### Computed maximum gap near the Fermi level, distance to the site's neighbours and change in volume per atom of chlorine-doped crystals

Tabulated are calculated maximum gap near the Fermi level, distance to the site's neighbours and change in volume per atom (LDA, CP2K) for 11 chlorine-doped crystals.

```
crystal	crystal structure	defect	max. gap near the Fermi level (eV)	mean distance to neighbours (Å)	change in volume (%)
Sb2TeSeS	R3m	Cl-doped, −1.5% biaxial strain in the (0001) plane, cell of 35 atoms	0.34	2.9892	0.6
Sb2TeSe2	R3m	Cl-doped, +3% biaxial strain in the (0001) plane, cell of 35 atoms	0.21	2.9409	-0.6
BiSbTeSe2	Cm	Cl-doped, cell of 30 atoms	0.23	2.9377	0.4
SnSeS	P3m1	Cl-doped, −1.2% biaxial strain in the (0001) plane, cell of 27 atoms	0.65	2.7656	1.3
ZrSnSe3S	P3m1	Cl-doped, cell of 24 atoms	0.20	2.6707	-0.3
Se	P3_121	Cl-doped, −2.25% biaxial strain in the (0001) plane, cell of 27 atoms	0.20	2.6406	0.0
ZnCdSeS	R3m	Cl-doped, cell of 28 atoms	0.96	2.6221	1.6
Zn6TeSe3S2	Pm	Cl-doped, cell of 24 atoms	0.50	2.5418	1.3
MoTeSe	P6_3mc	Cl-doped, +1% biaxial strain in the (0001) plane, cell of 24 atoms	0.40	2.4796	-0.5
MoSeS	C2/m	Cl-doped, cell of 24 atoms	0.52	2.4682	-0.3
MgZnAl4O8	F-43m	Cl-doped, cell of 28 atoms	4.09	2.3588	6.1
```

Extremes of change in volume per atom: Cl-doped MgZnAl4O8 at 6.1 % and Cl-doped Sb2TeSe2 at −0.6 %. Where the maximum gap near the Fermi level is larger, the change in volume per atom is usually larger too.

Compared with Cl-doped Se, Cl-doped MoTeSe has a larger maximum gap near the Fermi level, 0.40 eV against 0.20 eV, but a smaller change in volume per atom, −0.5 % against 0.0 %. Averaged over the 3 crystals that contain zinc, the change in volume per atom is 3.0 %. The remaining crystals average 0.1 %.